## Table of estimated Vickers hardness, minimum direct gap, volume per atom and density for crystals of two elements

Listed here are estimated Vickers hardness, minimum direct gap, volume per atom and density for 7 crystals of two elements. The values were obtained from calculations with TPSS in VASP.

| crystal | estimated Vickers hardness (GPa) | minimum direct gap (eV) | volume per atom (Å³) | density (g/cm³) |
|---|---|---|---|---|
| AlN | 18.30 | 4.105 | 10.553 | 3.2 |
| AlP | 7.29 | 3.494 | 20.694 | 2.3 |
| AlAs | 6.17 | 2.167 | 23.240 | 3.6 |
| GaP | 7.96 | 1.869 | 20.595 | 4.1 |
| AlSb | 4.46 | 1.650 | 29.906 | 4.1 |
| InP | 4.64 | 0.594 | 26.337 | 4.6 |
| GaAs | 6.32 | 0.431 | 23.313 | 5.2 |

At the top of the range in estimated Vickers hardness stands AlN with 18.30 GPa. At the bottom stands AlSb with 4.46 GPa. Where the volume per atom is larger, the estimated Vickers hardness is usually lower. Not all crystals follow this pattern. For GaAs, the volume per atom is 23.313 Å³ and thus larger than the 23.240 Å³ of AlAs, while the estimated Vickers hardness of GaAs (6.32 GPa) is higher than that of AlAs (6.17 GPa). No monotonic trend in estimated Vickers hardness is found down the group in the series AlP 7.29 GPa, GaP 7.96 GPa, InP 4.64 GPa, in which only one element is varied.